**Volume per atom and density across crystals of space group P6/mmm**

Take 10 crystals of space group P6/mmm. Their volume per atom and density were worked out with PBE in VASP, and that is what the table shows. The mean atomic mass column is different from the others, since it comes straight from the formula rather than from any calculation.

| crystal | mean atomic mass (u) | volume per atom (Å³) | density (g/cm³) |
|---|---|---|---|
| Li4BeP2 | 14.10 | 13.96 | 1.7 |
| Ga2GeO2 | 48.81 | 22.10 | 3.7 |
| GaTl5 | 181.94 | 51.75 | 5.8 |
| CaPtH2 | 59.29 | 16.56 | 5.9 |
| Sn3Br | 109.01 | 29.66 | 6.1 |
| Lu3F2 | 112.58 | 27.27 | 6.9 |
| Sc2TaO2 | 60.57 | 14.25 | 7.1 |
| La2Ta | 152.92 | 28.13 | 9.0 |
| Mo2Ge | 88.18 | 16.00 | 9.2 |
| TaTl | 192.66 | 24.46 | 13.1 |

There is a tendency here: where the mean atomic mass is higher, the volume per atom is usually larger too. An exception is TaTl: its mean atomic mass is higher than that of Sn3Br (192.66 u against 109.01 u), yet its volume per atom is smaller (24.46 Å³ against 29.66 Å³). We see the same kind of exception again with Sc2TaO2 and Ga2GeO2. Here Sc2TaO2 has the higher mean atomic mass, 60.57 u against 48.81 u for Ga2GeO2, so you might expect its volume per atom to follow, but the volume per atom of Sc2TaO2 is smaller, at 14.25 Å³ compared with 22.10 Å³.